All entries in the table below, the mean nearest-neighbour distance, density and band gap of 11 crystals that contain phosphorus, are results of calculations with GFN1-xTB performed in tblite.

```
crystal,structure,mean nearest-neighbour distance (Å),density (g/cm³),band gap (eV)
InB5P6,Amm2,1.925,2.8,0.0
AlB5P3N3,P3m1,1.768,3.1,0.0
AlB7P2N6,Pm,1.603,2.2,0.0
ScB7P8,P-6m2,1.911,2.5,0.3
B4AsPN2,Pm,1.707,3.9,0.5
B2PN,Pmm2,1.568,2.2,0.7
B2PN,Pm,1.565,2.2,1.0
B4BiAsP2,Pmm2,2.044,5.8,1.1
B6AsP2N3,Cm,1.691,3.7,1.5
B5As2P3,Imm2,1.991,4.0,1.7
B3PN2,I-4m2,1.683,3.2,3.2
```

Crystals with a higher density mostly show a larger mean nearest-neighbour distance too, even if a few do not follow this pattern. Compare B4AsPN2 with InB5P6. Although B4AsPN2 has the higher density (3.9 g/cm³ versus 2.8 g/cm³), its mean nearest-neighbour distance of 1.707 Å is smaller than that of InB5P6, which is 1.925 Å. Averaged over the 4 crystals that contain arsenic, the density is 4.3 g/cm³, compared with 2.6 g/cm³ for the remaining ones.